Calculated elastic constant C12 and Young's modulus of crystals of two elements

Listed below are 11 crystals of two elements with their elastic constant C12 and Young's modulus, all calculated with MS2 using VASP.

\begin{tabular}{lrrr}
\hline
crystal & structure & C12 (GPa) & Young's modulus (GPa) \\
\hline
TiN & rock salt & 129 & 501 \\
GaN & wurtzite & 142 & 285 \\
SnSb & rock salt & 21 & 77 \\
InSb & rock salt & 24 & 30 \\
SiPb & zinc blende & 36 & 67 \\
GaN & rock salt & 173 & 389 \\
TaC & rock salt & 140 & 558 \\
GaAs & zinc blende & 57 & 97 \\
AlNi & CsCl type & 154 & 213 \\
MgTe & wurtzite & 31 & 36 \\
InN & rock salt & 116 & 246 \\
\hline
\end{tabular}

Of all entries, GaN (rock salt) has the highest elastic constant C12 (173 GPa) and SnSb the lowest elastic constant C12 (21 GPa). A higher elastic constant C12 mostly goes with a higher Young's modulus in this table. AlNi has a higher elastic constant C12 than TiN, 154 GPa against 129 GPa. Its Young's modulus is nevertheless lower, 213 GPa against 501 GPa. Although GaN (wurtzite) and TaC are close in elastic constant C12 (142 GPa against 140 GPa), their Young's moduli are 285 GPa and 558 GPa.